Runs with PBEsol in the unnamed code give the formation energy and maximum zone-centre phonon frequency without LO shift of 7 crystals that contain aluminium shown below.

| crystal | structure | formation energy (eV/atom) | max. phonon at Γ, no LO shift (cm⁻¹) |
|---|---|---|---|
| Al7Cd | P4/mmm | 0.061 | 303.67 |
| AlGaIn2S4 | I-42m | -0.671 | 445.96 |
| AlIn5Sb3As3 | P3m1 | -0.123 | 333.07 |
| ScAl2BiO6 | P2_1/c | -2.534 | 820.40 |
| TiTaAl5Mo | P4/mmm | -0.256 | 337.22 |
| NbAl5 | P-3m1 | -0.028 | 362.40 |
| Ba2Al3InO8 | P3 | -2.741 | 949.22 |

Sorting by formation energy roughly reverses the order by maximum zone-centre phonon frequency without LO shift: the higher the formation energy, the lower the maximum zone-centre phonon frequency without LO shift, on the whole. Not every pair follows the rule. The formation energy of NbAl5 is higher than that of AlIn5Sb3As3, -0.028 eV/atom against -0.123 eV/atom, yet its maximum zone-centre phonon frequency without LO shift, 362.40 cm⁻¹, is higher than that of AlIn5Sb3As3, 333.07 cm⁻¹.